# Results for crystals that contain caesium: band gaps

In the table below are the band gaps of 10 crystals that contain caesium. These values were not taken from elsewhere but calculated by us with GLLB-SC in GPAW 26.7.0. All calculations start from structures that had previously been relaxed with PBE. No calculation stands behind the mean atomic mass, which we obtained from the formula of each crystal.

| crystal | mean atomic mass (u) | band gap (eV) |
|---|---|---|
| CsNaF2 (R-3m) | 48.5 | 10.87 |
| CsRbLi4Cl6 (C2/m) | 38.2 | 9.21 |
| CsAsF6 (R-3) | 40.2 | 8.58 |
| CsCu2I3 (Cmcm) | 106.8 | 4.21 |
| Cs2LiInBr6 (Fm-3m) | 86.7 | 3.47 |
| CsPbBr3 (I4/mcm) | 116.0 | 3.41 |
| CsPbI3 (cubic perovskite) | 144.2 | 2.57 |
| Cs2InAgCl6 (Fm-3m) | 70.1 | 2.53 |
| Cs3Sb (Fm-3m) | 130.1 | 2.37 |
| Cs2GePbI6 (P4/mmm) | 130.7 | 1.57 |

- In most cases, the crystals whose band gap is larger are those whose mean atomic mass is lower.
- The comparison between CsCu2I3 and Cs2InAgCl6 runs the other way. Although the band gap of CsCu2I3 is larger, at 4.21 eV against 2.53 eV, its mean atomic mass is higher, at 106.8 u against 70.1 u.
- Of all the entries, CsNaF2 shows the largest band gap, namely 10.87 eV, and Cs2GePbI6 the smallest, namely 1.57 eV.
- CsPbI3 and Cs2InAgCl6 have almost the same band gap (2.57 eV and 2.53 eV), yet their mean atomic mass differs clearly, at 144.2 u and 70.1 u.
- For the rest of the table the mean band gap is 5.89 eV, whereas for the 3 crystals that contain lead it is 2.52 eV.